Calculated surface energy and mean nearest-neighbour distance of films with (100) faces

The following table gives 20 films with (100) faces together with their surface energy and mean nearest-neighbour distance, as obtained from PET-OMat-S calculations run in UPET.

| crystal | crystal structure | film | surface energy (J/m²) | mean nearest-neighbour distance (Å) |
|---|---|---|---|---|
| WMo(100) | Cmmm | 11.1 Å | 3.56 | 2.674 |
| VNi3(100) | I4/mmm | 3.5 Å | 2.62 | 2.377 |
| CoNiB2(100) | P2_1/m | 11.1 Å | 2.40 | 1.920 |
| Be3Ni(100) | I4/mmm | 9.4 Å | 2.33 | 2.190 |
| CoNiSi(100) | Pmn2_1 | 7.4 Å | 2.24 | 2.294 |
| WP(100) | Pnma | 14.2 Å | 2.14 | 2.467 |
| ScTaRu2Si2(100) | Pmn2_1 | 4.0 Å | 2.09 | 2.476 |
| YCoIrSi2(100) | I-4m2 | 7.9 Å | 2.00 | 2.444 |
| Sc2InN3(100) | C2/m | 9.5 Å | 1.98 | 2.184 |
| ZrCuSiAs(100) | P4/nmm | 9.1 Å | 1.57 | 2.540 |
| AlIn2N3(100) | Cmc2_1 | 15.3 Å | 1.45 | 1.987 |
| NbGeSb(100) | P4/nmm | 9.2 Å | 1.40 | 2.748 |
| ZrGe(100) | NiAs type | 3.8 Å | 1.26 | 2.671 |
| VO2(100) | P4_2/mnm | 6.8 Å | 1.04 | 1.865 |
| Ni4BiAs3(100) | Imm2 | 9.2 Å | 0.80 | 2.376 |
| Cu2AgSn(100) | Ama2 | 6.7 Å | 0.78 | 2.661 |
| SrScSi4(100) | I-4m2 | 6.3 Å | 0.65 | 2.549 |
| Al3Ga2As3P2(100) | Imm2 | 4.0 Å | 0.57 | 2.356 |
| ScCu2PS2(100) | I4/mmm | 5.5 Å | 0.56 | 2.296 |
| SrCu2Sb2(100) | P4/nmm | 4.6 Å | 0.49 | 2.692 |

The surface energy and the mean nearest-neighbour distance seem to vary independently in this set of crystals, with no clear pattern linking them. NbGeSb(100) stands out with the largest mean nearest-neighbour distance in the table (2.748 Å), while the smallest mean nearest-neighbour distance belongs to VO2(100) (1.865 Å).